The table lists the net spin moments per atom of 8 crystals that contain barium, calculated with r2SCAN+rVV10 in VASP. Prior to these calculations, all structures were relaxed with PBE. Of the quantities in the table, the mean atomic mass alone is fixed by the formula and is not a calculated result. Calculations such as these cannot establish that every crystal listed can be made. Some of them exist only on paper.

| crystal | structure | mean atomic mass (u) | net moment per atom (μB) |
|---|---|---|---|
| BaFe4Sb12 | Im-3 | 107.2 | 0.1 |
| BaV2PbSe6 | P-6m2 | 92.0 | 0.2 |
| BaMnSbF | P4/nmm | 83.3 | 0.0 |
| Ba2TaRuO6 | Fm-3m | 65.3 | 0.1 |
| Ba2TaFeO6 | Fm-3m | 60.7 | 0.5 |
| Ba2RuSnO6 | Fm-3m | 59.0 | 0.2 |
| Ba2LaNi3O7 | Pmmm | 54.0 | 0.3 |
| BaCo2As2O8 | R-3 | 41.0 | 0.5 |

Mean atomic mass and net spin moment per atom are negatively correlated in this set: crystals whose mean atomic mass is higher mostly have a smaller net spin moment per atom. The trend does not hold for BaV2PbSe6 and Ba2TaRuO6. Although the mean atomic mass of BaV2PbSe6, 92.0 u, is higher than that of Ba2TaRuO6, 65.3 u, the net spin moment per atom of BaV2PbSe6 (0.2 μB) is larger than that of Ba2TaRuO6 (0.1 μB). Separating the 5 crystals that contain oxygen from the others gives mean net spin moments per atom of 0.3 μB and 0.1 μB, respectively.